### The band gap, volume per atom and effective hole mass of crystals that contain potassium

The table below lists the band gap, volume per atom and effective hole mass of 8 crystals that contain potassium, which we calculate with r2SCAN+rVV10 in VASP.

```
crystal     structure  band gap (eV)  volume per atom (Å³)  hole mass (mₑ)
K2Al2Sb2O7      P-3m1           3.72                  16.8             3.1
K2TaNbO6           C2           4.23                  15.6             1.7
KMgBO3       P6_3/mmc           4.99                  10.8             1.3
K2HF           P4/mmm           4.47                  19.7             1.2
KH          rock salt           3.83                  22.1             1.2
CsKScAgCl6      F-43m           3.53                  27.4             0.9
CsKLaAgCl6      F-43m           3.85                  31.8             0.9
CsKAgSbCl6      F-43m           1.51                  29.4             0.4
```

The volume per atom and the effective hole mass largely run against each other: a larger volume per atom usually comes with a smaller effective hole mass. The tendency does not hold for K2Al2Sb2O7 and KMgBO3. With 16.8 Å³ against 10.8 Å³, K2Al2Sb2O7 has the larger volume per atom, yet its effective hole mass is larger: 3.1 mₑ against 1.3 mₑ. The 3 crystals that contain chlorine have a mean volume per atom of 29.5 Å³, the others a mean of 17.0 Å³.